## Point defects in crystals that contain sulfur and their calculated maximum gap near the Fermi level and distance to the site's neighbours

This table gives the maximum gap near the Fermi level and distance to the site's neighbours of 18 point defects in crystals that contain sulfur as calculated with PBE+D3(BJ) in VASP.

```
crystal     crystal structure                                            defect  max. gap near the Fermi level (eV)  mean distance to neighbours (Å)
Al4Se3S                  P3m1                        Fe-doped, cell of 32 atoms                               0.230                            2.383
MoS2                 P6_3/mmc  6.25% As, +2% biaxial strain in the (0001) plane                               0.257                            2.532
WMo3SeS7                 P3m1                                          11.1% Re                               0.259                            2.386
Mo4Se5S3                   Cm                                             10% P                               0.317                            2.404
W2Se3S                   P3m1                         P-doped, cell of 24 atoms                               0.424                            2.420
WMo3S8                   Pmm2                         I-doped, cell of 24 atoms                               0.437                            2.781
ZrHf3Se2S6                 Cm                        Br-doped, cell of 24 atoms                               0.471                            2.767
WMoSe3S                Pmn2_1                                           8.33% P                               0.489                            2.419
BiSbTe2S                  R3m                                            25% Pb                               0.494                            2.851
WMoS4                   P-3m1                         V-doped, cell of 48 atoms                               0.561                            2.343
HfSnS4                   P3m1                         P-doped, cell of 24 atoms                               0.581                            2.569
W2TeS3                    R3m                                          8.33% Cl                               0.638                            2.482
Mo3SeS5                    Cm                                            10% Cl                               0.659                            2.507
BiSb3Te3S3                R3m                        Pb-doped, cell of 30 atoms                               0.719                            2.945
Mo3TeSe4S                  Cm                         I-doped, cell of 27 atoms                               0.726                            2.713
WSeS                    P-6m2                         V-doped, cell of 36 atoms                               0.764                            2.469
WS2                       R3m                                           14.3% V                               0.789                            2.352
SbSI                     Pnma                        Sn-doped, cell of 24 atoms                               1.235                            2.667
```

The maximum gap near the Fermi level spans from 0.230 eV for Fe-doped Al4Se3S to 1.235 eV for Sn-doped SbSI. Sorting by maximum gap near the Fermi level does not put the distance to the site's neighbours values into any recognisable order. The 3 crystals that contain antimony have a mean maximum gap near the Fermi level of 0.816 eV, the others one of 0.507 eV.